# Formation energy, density and mean nearest-neighbour distance of crystals of space group R-3m that contain sulfur

Calculations with SevenNet-0 in SevenNet give the formation energy, density and mean nearest-neighbour distance shown here. The set holds 8 crystals of space group R-3m that contain sulfur.

| crystal | formation energy (eV/atom) | density (g/cm³) | mean nearest-neighbour distance (Å) |
|---|---|---|---|
| Cs2Al2SO3 | -2.24 | 3.95 | 2.2569 |
| Rb2Al2SO3 | -2.24 | 3.10 | 2.2319 |
| K2Al2SO3 | -2.24 | 2.19 | 2.2143 |
| TiSn3S8 | -0.62 | 3.91 | 2.5179 |
| Sn2Pb3Se3S2 | -0.50 | 6.89 | 3.0181 |
| Rh3Pb2S2 | -0.38 | 9.50 | 2.4944 |
| Ni3Pb2S2 | -0.32 | 8.52 | 2.3645 |
| CuBiS2 | -0.16 | 6.99 | 2.6588 |

The highest density belongs to Rh3Pb2S2 (9.50 g/cm³). The lowest density belongs to K2Al2SO3 (2.19 g/cm³). As a rule, a higher formation energy goes with a higher density. Some crystals may not follow it. CuBiS2 goes against this. Its formation energy is higher than that of Rh3Pb2S2, -0.16 eV/atom against -0.38 eV/atom. Yet its density is lower: 6.99 g/cm³ against 9.50 g/cm³. In the series K2Al2SO3 2.19 g/cm³, Rb2Al2SO3 3.10 g/cm³, Cs2Al2SO3 3.95 g/cm³, only one element is replaced, down the same group. The density grows step by step. Group the crystals by whether they contain lead. There are 3 that do, with a mean density of 8.30 g/cm³. The others have a mean of 4.03 g/cm³.